This table collects calculated mean nearest-neighbour distance, elastic constant C33 and elastic constant C13 for 11 crystals of three elements. The calculations were carried out in MACE with MACE-MPA-0.

```
crystal    structure  mean nearest-neighbour distance (Å)  C33 (GPa)  C13 (GPa)
ZnPb2Se3      I4/mmm                               2.6300         23       0.96
NiPO4         P3_121                               1.5958         39      15.47
BaPdSe3     P6_3/mmc                               2.7338         41      24.91
Mg5Se2S3         R3m                               2.5013         83      34.18
Th2Au3Pt       P-6m2                               2.9155        109      80.47
In2Au3Pd3       R-3m                               2.7871        124      72.59
Ni2SiGe       P4/mmm                               2.4724        126      75.79
CoCu9Pt2      P4/mmm                               2.5824        184     131.83
ZrHgN2          R-3m                               2.3215        187     105.36
HgSiN2          P3m1                               1.8812        422     127.50
HfNb5N6        P-31m                               2.2388        621     250.21
```

Broadly speaking, the elastic constant C13 and the elastic constant C33 rise together, though there are some exceptions. Th2Au3Pt and In2Au3Pd3 are a case where the tendency fails, since Th2Au3Pt has the higher elastic constant C13 (80.47 GPa compared with 72.59 GPa) but an elastic constant C33 that is lower (109 GPa compared with 124 GPa). Averaged over the 3 crystals that contain nitrogen, the elastic constant C13 is 161.02 GPa, compared with 54.53 GPa for the rest.